# Computed Young's modulus, mean nearest-neighbour distance and bulk modulus for crystals of space group Cm that contain sulfur

Calculations with Stillinger-Weber in LAMMPS provided the Young's modulus, mean nearest-neighbour distance and bulk modulus of 14 crystals of space group Cm that contain sulfur, which are listed in the table below.

```
crystal        Young's modulus (GPa)  mean nearest-neighbour distance (Å)  bulk modulus (GPa)
Zn2Cd2HgSe3S2                     82                               2.4728               65.57
Zn2CdSe2S                         86                               2.4293               70.08
ZnCd2Hg2S5                        75                               2.4573               65.61
Zn5Cd5Te8S2                       60                               2.6146               52.47
Zn2CdHgS4                         88                               2.3866               82.69
Zn2Cd2HgSeS4                      88                               2.4363               69.63
ZnCd4Se4S                         83                               2.5312               59.14
Zn4HgSe2S3                        75                               2.4010               77.24
ZnCd3SeS3                         96                               2.4566               64.43
Zn6TeSe3S2                        86                               2.4181               81.01
Cd4Te2SeS                         64                               2.6433               48.15
Cd5HgSe3S3                        83                               2.5526               57.56
Hg5Se2S3                          59                               2.5553               61.16
Cd3HgTe2S2                        62                               2.6086               50.90
```

Of all entries, Zn2CdHgS4 shows the highest bulk modulus and Cd4Te2SeS the lowest, with values of 82.69 GPa and 48.15 GPa. A crystal with a larger mean nearest-neighbour distance usually has a lower bulk modulus, with some exceptions. One counterexample is Zn2Cd2HgSe3S2, whose mean nearest-neighbour distance of 2.4728 Å is larger than that of ZnCd3SeS3 (2.4566 Å). Its bulk modulus of 65.57 GPa is nevertheless higher than the 64.43 GPa found for ZnCd3SeS3. Of the crystals in the table, 10 contain zinc. Their mean bulk modulus is 68.79 GPa, against 54.44 GPa for the others.